**Calculated density and mean nearest-neighbour distance for crystals that contain dysprosium**

SevenNet-0 calculations in SevenNet gave the density and mean nearest-neighbour distance listed here for 9 crystals that contain dysprosium. Mean atomic masses were taken from the formulas and were not a result of the calculations.

| crystal | mean atomic mass (u) | density (g/cm³) | mean nearest-neighbour distance (Å) |
|---|---|---|---|
| LaDyAl2O6 (R32) | 45.1 | 6.957 | 2.0023 |
| SrDyMgSbO6 (F-43m) | 49.2 | 5.677 | 2.1906 |
| SrDyPbSbO6 (F-43m) | 67.5 | 7.567 | 2.2099 |
| BaSrDySbO6 (F-43m) | 60.5 | 6.641 | 2.2250 |
| BaSrDyNbO6 (F-43m) | 57.6 | 6.233 | 2.2368 |
| Dy2O3 (P-3m1) | 74.6 | 8.982 | 2.2854 |
| DyY2ClO4 (P4/mmm) | 55.0 | 5.329 | 2.3629 |
| DyGa2 (P6/mmm) | 100.6 | 7.936 | 2.6842 |
| RbKDy2S4 (C2/m) | 72.2 | 4.435 | 2.8920 |

The largest mean nearest-neighbour distance was found for RbKDy2S4, at 2.8920 Å. The smallest mean nearest-neighbour distance was that of LaDyAl2O6, at 2.0023 Å. A tendency showed between mean atomic mass and mean nearest-neighbour distance: the two mostly rose together. SrDyPbSbO6 and DyY2ClO4 did not fit the tendency. SrDyPbSbO6 had the higher mean atomic mass, 67.5 u against 55.0 u, and still the smaller mean nearest-neighbour distance, 2.2099 Å against 2.3629 Å. The calculations did not settle whether all of these crystals can be made, and some have never been made.